### Results for crystals of space group Pmmn: densities of states near the Fermi level

The table lists densities of states near the Fermi level for 9 crystals of space group Pmmn, calculated with PBEsol in GPAW. The column of mean atomic mass needs no calculation, since the formula fixes it.

| crystal | DOS within 0.2 eV of the Fermi level (states/eV per atom) | mean atomic mass (u) |
|---|---|---|
| Ag2AuSn | 0.294 | 132.9 |
| Ag3Au | 0.243 | 130.1 |
| Pd3Sn | 0.379 | 109.5 |
| ZrTiGe2 | 0.403 | 71.1 |
| Ni3Mo | 0.787 | 68.0 |
| Cu3Ge | 0.273 | 65.8 |
| FeNi3 | 0.857 | 58.0 |
| Nb2CN | 0.415 | 53.0 |
| AlNi3 | 1.223 | 50.8 |

Crystals whose density of states near the Fermi level is higher tend to have a lower mean atomic mass. One case against the tendency is Pd3Sn versus Cu3Ge: density of states near the Fermi level 0.379 states/eV per atom against 0.273 states/eV per atom, but mean atomic mass 109.5 u against 65.8 u, so the mean atomic mass of Pd3Sn is higher. The density of states near the Fermi level spans from 0.243 states/eV per atom for Ag3Au to 1.223 states/eV per atom for AlNi3. Crystals that contain nickel (3 in all) average 0.956 states/eV per atom in density of states near the Fermi level, against 0.335 states/eV per atom for the remaining ones.